## Computed elastic constant C12 and elastic constant C13 for crystals that contain silver

For 16 crystals that contain silver, the elastic constant C12 and elastic constant C13 were calculated with PBEsol using VASP 6.6.1, and the results are given in the following table.

| crystal | structure | C12 (GPa) | C13 (GPa) |
|---|---|---|---|
| RbAgS | P4/nmm | 14.48 | 21.69 |
| Na2TlAgO2 | I4mm | 16.36 | 29.71 |
| LiAgSe | P4/mmm | 18.07 | 15.63 |
| AgSbTe2 | R-3m | 41.65 | 52.05 |
| Mg2InAgSe4 | I-42m | 46.31 | 44.34 |
| InAgSe2 | P3m1 | 51.33 | 36.27 |
| YAgO2 | R-3m | 63.28 | 83.12 |
| Al3Ag | I4/mmm | 64.76 | 54.96 |
| LuZnAgP2 | P3m1 | 65.11 | 62.48 |
| Al2AgAuO4 | P-6m2 | 93.00 | 90.11 |
| TiAl2Ag | I-4m2 | 95.51 | 81.84 |
| InAg2Au | P4/mmm | 119.01 | 98.12 |
| Ta2Ag3 | I4/mmm | 119.08 | 133.94 |
| Al2NiAgRu | I4mm | 121.64 | 126.40 |
| AgPO3 | R-3 | 129.09 | 62.51 |
| CoAg | WC type | 149.42 | 87.97 |

Crystals with a higher elastic constant C13 tended to have a higher elastic constant C12 as well. One exception was Al2AgAuO4, whose elastic constant C13 of 90.11 GPa was higher than the 62.51 GPa of AgPO3, while its elastic constant C12, 93.00 GPa, was lower than that of AgPO3, 129.09 GPa.

Another such case was found for Ta2Ag3 and CoAg. Of the two, Ta2Ag3 had the higher elastic constant C13, at 133.94 GPa compared with 87.97 GPa for CoAg, but its elastic constant C12 was lower, at 119.08 GPa against 149.42 GPa. The crystals LuZnAgP2 and AgPO3 had nearly the same elastic constant C13 (62.48 GPa and 62.51 GPa) but clearly different values of elastic constant C12 (65.11 GPa and 129.09 GPa). Of the crystals in the table, CoAg had the highest elastic constant C12, at 149.42 GPa, and RbAgS the lowest, at 14.48 GPa. Averaged over the 3 crystals that contain selenium, the elastic constant C12 was 38.57 GPa, and over the remaining ones 84.03 GPa.